**Calculated density of states near the Fermi level and defect formation energy of carbon vacancies**

Below are 11 carbon vacancies with their density of states near the Fermi level and defect formation energy. All values are calculated, with PBEsol in Quantum ESPRESSO.

| crystal | crystal structure | defect | DOS within 0.4 eV of the Fermi level (states/eV per atom) | defect formation energy (eV) |
|---|---|---|---|---|
| HfTa4C5 | C2/m | C vacancy (next to 6 Ta), cell of 29 atoms | 0.29 | 0.6 |
| ZrTa2C3 | P-3m1 | C vacancy (next to 6 Ta), cell of 23 atoms | 0.30 | 0.8 |
| Ti3CN2 | Immm | C vacancy, cell of 29 atoms | 0.35 | 0.9 |
| HfTa2C3 | P-3m1 | C vacancy (next to 6 Ta), cell of 23 atoms | 0.29 | 0.9 |
| NbC | zinc blende | C vacancy, cell of 31 atoms | 0.54 | 1.5 |
| Ge7C | R3m | C vacancy, −1.6% biaxial strain in the (111) plane, cell of 31 atoms | 0.30 | 1.8 |
| VSiC2 | P6_3mc | C vacancy (next to 3 Si and 1 V), cell of 31 atoms | 0.55 | 1.9 |
| TaNb2CN2 | P-6m2 | C vacancy, +1.5% biaxial strain in the (0001) plane, cell of 23 atoms | 0.35 | 2.1 |
| Zr4CN | Cmmm | C vacancy, cell of 23 atoms | 0.68 | 2.5 |
| TiTa3Nb2C3 | Cm | C vacancy (next to 1 Nb and 5 Ta), cell of 26 atoms | 0.51 | 2.9 |
| Zr4Al2CO | P-3m1 | C vacancy, cell of 31 atoms | 0.55 | 3.0 |

In most pairs of crystals, the one with the higher density of states near the Fermi level also has the higher defect formation energy. The tendency does not hold for the C vacancy in NbC and the C vacancy in TaNb2CN2. The density of states near the Fermi level of the C vacancy in NbC is higher (0.54 states/eV per atom against 0.35 states/eV per atom), but its defect formation energy (1.5 eV) is lower than that of the C vacancy in TaNb2CN2 (2.1 eV). The tendency likewise fails for the C vacancy in VSiC2 and the C vacancy in TiTa3Nb2C3. With 0.55 states/eV per atom, the C vacancy in VSiC2 has the higher density of states near the Fermi level of the two (the C vacancy in TiTa3Nb2C3: 0.51 states/eV per atom), and still its defect formation energy of 1.9 eV is lower than the 2.9 eV of the C vacancy in TiTa3Nb2C3.

I consider only neutral defects, with energies given for atoms exchanged with the pure elements.